Calculated values of the maximum atomic spin moment and degree of spin polarisation near the Fermi level are reported for 6 crystals that contain manganese. PySCF 2.15.1 was used throughout, with PBEsol as the method. All calculations were performed on geometries previously relaxed with r2SCAN.

| crystal | structure | max. spin moment of an atom (μB) | degree of spin polarisation (%) |
|---|---|---|---|
| MnAlRu2 | Heusler | 2.7 | 52.29 |
| MnAlNi2 | Heusler | 3.6 | 34.73 |
| MnAl2 | P4/mmm | 1.8 | 17.32 |
| MnIn2 | P4/mmm | 3.5 | 22.10 |
| MnAlFe2 | Heusler | 2.1 | 27.50 |
| MnGa2 | P4/mmm | 2.0 | 4.13 |

Among the crystals considered, MnAlRu2 has the highest degree of spin polarisation near the Fermi level, at 52.29 %, while the lowest degree of spin polarisation near the Fermi level, 4.13 %, is obtained for MnGa2. Crystals with a larger maximum atomic spin moment tend to have a higher degree of spin polarisation near the Fermi level as well. A deviation is observed for MnAlNi2 compared with MnAlRu2. Its maximum atomic spin moment is larger (3.6 μB against 2.7 μB), but its degree of spin polarisation near the Fermi level (34.73 %) is lower than that of MnAlRu2 (52.29 %). Down the group, the degree of spin polarisation near the Fermi level varies without a consistent direction: MnAl2 17.32 %, MnGa2 4.13 %, MnIn2 22.10 %.